I run PBE calculations in ABINIT for 7 crystals of 5 elements, and the table shows the resulting band gap and formation energy. The mean atomic mass is taken from the formula, not from the calculations.

\begin{tabular}{lrrr}
\hline
crystal & mean atomic mass (u) & band gap (eV) & formation energy (eV/atom) \\
\hline
TiSi2GeN4O2 (P1) & 26.47 & 2.612 & -1.382 \\
ScAlGaBP4 (Pm) & 34.55 & 0.759 & -0.420 \\
HfTiMo2CN3 (P3m1) & 59.04 & 0.000 & -0.672 \\
ZrHf2Ti4NbSi8 (Pmm2) & 59.83 & 0.000 & -0.470 \\
BaTiSnPbO6 (P4/nmm) & 60.71 & 2.805 & -2.191 \\
MgZn2Cd3Se2S4 (P3m1) & 64.87 & 1.259 & -0.773 \\
TaNbSbPS2 (Pm) & 81.78 & 0.000 & -0.638 \\
\hline
\end{tabular}

On the whole, the band gap falls as the formation energy rises: where the formation energy is higher, the band gap tends to be smaller. ScAlGaBP4 and HfTiMo2CN3 go against this: ScAlGaBP4 has the higher formation energy (-0.420 eV/atom against -0.672 eV/atom), yet its band gap is larger, 0.759 eV against 0.000 eV.